### Crystals of three elements: volume per atom, formation energy and density

This page collects the calculated volume per atom, formation energy and density of 13 crystals of three elements, obtained with MACE-MPA-0 in MACE. The mean atomic mass column is derived from the formula, not computed.

| crystal | structure | volume per atom (Å³) | mean atomic mass (u) | formation energy (eV/atom) | density (g/cm³) |
|---|---|---|---|---|---|
| Hf3VN4 | Pmmm | 11.132 | 80 | -1.62 | 12.0 |
| ZrNb3N4 | Pm-3m | 11.362 | 53 | -1.13 | 7.8 |
| LaPdSb2 | P4/nmm | 26.282 | 122 | -0.91 | 7.7 |
| TaNbN | Cm | 13.687 | 96 | -0.89 | 11.6 |
| Nb2AsP | Pmn2_1 | 16.479 | 73 | -0.82 | 7.3 |
| Al2CoIr | P2_1 | 13.351 | 76 | -0.63 | 9.5 |
| CdPb2Se3 | P-3m1 | 27.773 | 127 | -0.54 | 7.6 |
| ZrZnNi4 | F-43m | 13.085 | 65 | -0.41 | 8.3 |
| Nb3WC4 | Pm-3m | 11.165 | 64 | -0.36 | 9.5 |
| ZrCo2H4 | I4_1/a | 7.575 | 30 | -0.27 | 6.7 |
| FeCuPt2 | P4/mmm | 13.998 | 127 | -0.18 | 15.1 |
| Mn3Co2Ni7 | P2/m | 11.428 | 58 | -0.08 | 8.4 |
| Co5W2Mo | Cmmm | 12.343 | 95 | 0.07 | 12.8 |

The volume per atom ranges from 7.575 Å³ for ZrCo2H4 to 27.773 Å³ for CdPb2Se3. Volume per atom and mean atomic mass mostly rise together: a larger volume per atom usually means a higher mean atomic mass. Compare Nb2AsP and Co5W2Mo: the volume per atom of Nb2AsP is larger (16.479 Å³ against 12.343 Å³), but its mean atomic mass is lower (73 u against 95 u).